Calculations with PET-OMat-S+D3(BJ) in UPET supply the defect formation energy and outward shift of the neighbours of 12 zinc vacancies, and these values make up the table below.

| crystal | crystal structure | defect | defect formation energy (eV) | mean outward shift of neighbours (Å) |
|---|---|---|---|---|
| Li4Zn4As3P | P-43m | Zn vacancy, cell of 23 atoms | 2.2 | -0.03 |
| MgZn3O4 | P-43m | Zn vacancy, cell of 31 atoms | 5.8 | 0.19 |
| Zn3CdHgS5 | R3m | Zn vacancy (site 1 of 3), cell of 29 atoms | 3.8 | -0.05 |
| Mg2ZnCdO4 | Cm | Zn vacancy, cell of 31 atoms | 5.8 | 0.22 |
| ZnHgS2 | Cm | Zn vacancy, +0.5% biaxial strain in the (10-10) plane, cell of 31 atoms | 3.4 | -0.07 |
| Zn6TeSeS4 | P3m1 | Zn vacancy (site 3 of 6), cell of 35 atoms | 2.7 | -0.09 |
| MgZn5Se3S3 | P3m1 | Zn vacancy (site 4 of 5), cell of 35 atoms | 3.1 | -0.16 |
| MgZnO2 | P3m1 | Zn vacancy, cell of 35 atoms | 5.8 | 0.18 |
| Zn5SeS4 | I-4 | Zn vacancy (next to 3 S and 1 Se), cell of 29 atoms | 3.9 | -0.13 |
| Zn3Se2S | P3m1 | Zn vacancy (next to 1 S and 3 Se), cell of 23 atoms | 3.2 | -0.13 |
| ZnSnN2 | R3m | Zn vacancy, cell of 27 atoms | 4.6 | 0.21 |
| Mg2Zn3CdO6 | R3 | Zn vacancy, cell of 23 atoms | 5.7 | 0.27 |

A general tendency may be observed here: the larger the outward shift of the neighbours, the higher, as a rule, the defect formation energy. The tendency does not hold in every case. Compare the Zn vacancy in Li4Zn4As3P and the Zn vacancy in Zn5SeS4: the former has the larger outward shift of the neighbours (-0.03 Å against -0.13 Å), but its defect formation energy is lower (2.2 eV against 3.9 eV).

All defects considered here are neutral. Their energies are given for atoms exchanged with the pure elements.